## Calculated mean nearest-neighbour distance, surface energy and ionisation energy of films that contain germanium

Listed below are 12 films that contain germanium together with their mean nearest-neighbour distance, surface energy and ionisation energy, as calculated with PBE using Quantum ESPRESSO 7.5.

\begin{tabular}{lrrrrr}
\hline
crystal & crystal structure & film & mean nearest-neighbour distance (Å) & surface energy (J/m²) & ionisation energy (eV) \\
\hline
SiGeN2O(100) & P2\_1 & 19.3 Å & 1.6993 & 1.6 & 6.762 \\
MgGeN2(100) & Pna2\_1 & 13.9 Å & 1.8913 & 1.6 & 4.834 \\
GeO2(0001) & P3\_121 & 5.8 Å & 1.7119 & 1.5 & 8.178 \\
HfGeN2O(010) & Cc & 6.2 Å & 1.8296 & 1.3 & 4.965 \\
ScAuGe(11-20) & P6\_3mc & 8.7 Å & 2.6271 & 1.2 & 4.130 \\
SiGeO4(010) & Cmmm & 9.3 Å & 1.8141 & 1.0 & 7.528 \\
Li2WGeO6(11-20) & R-3 & 10.1 Å & 1.8458 & 0.9 & 6.562 \\
BeGeAsP(11-20) & R3m & 9.5 Å & 2.2335 & 0.8 & 5.033 \\
GePbO4(010) & Cmmm & 10.3 Å & 1.9817 & 0.7 & 7.132 \\
GeSn3C2(11-20) & P3m1 & 3.8 Å & 2.1897 & 0.6 & 4.751 \\
GePb3C2(11-20) & P3m1 & 8.0 Å & 2.3226 & 0.5 & 4.192 \\
Si2GeC(11-20) & P3m1 & 6.9 Å & 2.0000 & 0.3 & 4.406 \\
\hline
\end{tabular}

For most pairs of crystals, the one with the higher ionisation energy has the smaller mean nearest-neighbour distance. GePbO4(010) and HfGeN2O(010) run against this tendency. GePbO4(010) has the higher ionisation energy of the two (7.132 eV and 4.965 eV), while its mean nearest-neighbour distance is larger (1.9817 Å and 1.8296 Å). With 2.6271 Å, the mean nearest-neighbour distance of ScAuGe(11-20) is the largest in the table. That of SiGeN2O(100), 1.6993 Å, is the smallest. With an ionisation energy of 4.965 eV for HfGeN2O(010) and 5.033 eV for BeGeAsP(11-20), the two crystals are almost equal in this respect. Their mean nearest-neighbour distance, however, is 1.8296 Å and 2.2335 Å.